## Calculated mean nearest-neighbour distance, band gap and density for crystals of space group Pnma that contain oxygen

This table contains calculated values of mean nearest-neighbour distance, band gap and density for 18 crystals of space group Pnma that contain oxygen. The calculations used LDA and were carried out in VASP.

| crystal | mean nearest-neighbour distance (Å) | band gap (eV) | density (g/cm³) |
|---|---|---|---|
| ThO2 | 2.3271 | 3.288 | 11.1 |
| NiBiO3 | 2.0015 | 0.000 | 9.8 |
| LaLuO3 | 2.1969 | 4.478 | 8.7 |
| LaRhO3 | 2.0878 | 0.570 | 8.0 |
| CaHfO3 | 2.1026 | 4.462 | 7.3 |
| LaTiO3 | 2.0703 | 0.000 | 6.6 |
| LaYO3 | 2.2447 | 4.378 | 6.3 |
| CuAsO | 1.8777 | 0.000 | 6.1 |
| LaScO3 | 2.1289 | 3.892 | 6.0 |
| CaCo2O4 | 1.9452 | 0.335 | 5.9 |
| CaSnO3 | 2.1013 | 2.791 | 5.7 |
| CaGeO3 | 1.9696 | 2.583 | 5.3 |
| VOF | 1.9909 | 0.000 | 5.1 |
| NaNbO3 | 2.0403 | 2.170 | 4.8 |
| CaTiO3 | 2.0083 | 2.397 | 4.2 |
| MgTiO3 | 1.9532 | 2.389 | 4.2 |
| MgSiO3 | 1.8259 | 6.174 | 4.2 |
| KNO3 | 1.5441 | 2.718 | 2.4 |

Of all entries, ThO2 has the highest density, 11.1 g/cm³, and KNO3 the lowest, 2.4 g/cm³. Crystals with a larger mean nearest-neighbour distance mostly have a higher density as well. The tendency does not hold for LaScO3 compared with NiBiO3. Although the mean nearest-neighbour distance of LaScO3 is larger (2.1289 Å against 2.0015 Å), its density, 6.0 g/cm³, is lower than the 9.8 g/cm³ of NiBiO3. The mean nearest-neighbour distance is almost equal for NiBiO3 (2.0015 Å) and CaTiO3 (2.0083 Å). The density, however, differs clearly: 9.8 g/cm³ against 4.2 g/cm³.